**Bulk modulus, Young's modulus and elastic constant C11 across crystals of space group I4/mmm that contain oxygen**

This table brings together 14 crystals of space group I4/mmm that contain oxygen and reports their bulk modulus, Young's modulus and elastic constant C11, which we compute with PET-OMat-S in UPET 0.3.1.

| crystal | bulk modulus (GPa) | Young's modulus (GPa) | C11 (GPa) |
|---|---|---|---|
| Fe2NiO3 | 150.1 | 117 | 211 |
| CrCd2O4 | 150.0 | 128 | 202 |
| La2FeO4 | 117.0 | 126 | 205 |
| Ba3Sn2O7 | 107.2 | 153 | 197 |
| Ag4WO4 | 95.3 | 37 | 141 |
| Ba3Pb2O7 | 90.4 | 133 | 167 |
| Ba2La2CuO6 | 80.0 | 107 | 162 |
| Bi2SeO2 | 73.1 | 67 | 149 |
| Ba2Cu3As2O2 | 63.5 | 95 | 126 |
| Ca4P2O | 62.4 | 107 | 134 |
| Bi2TeO2 | 61.9 | 58 | 130 |
| Ca4As2O | 57.0 | 99 | 122 |
| Ca4Bi2O | 44.2 | 71 | 87 |
| Ba2Ca3As2O2 | 42.8 | 66 | 96 |

Crystals with a higher bulk modulus tend to have a higher elastic constant C11 as well. Compare Ag4WO4 with Ba2La2CuO6: the bulk modulus of Ag4WO4, 95.3 GPa, exceeds that of Ba2La2CuO6, 80.0 GPa, yet the elastic constant C11 of Ag4WO4, 141 GPa, is lower than the 162 GPa of Ba2La2CuO6. At the top of the range in bulk modulus stands Fe2NiO3 with 150.1 GPa. At the bottom stands Ba2Ca3As2O2 with 42.8 GPa.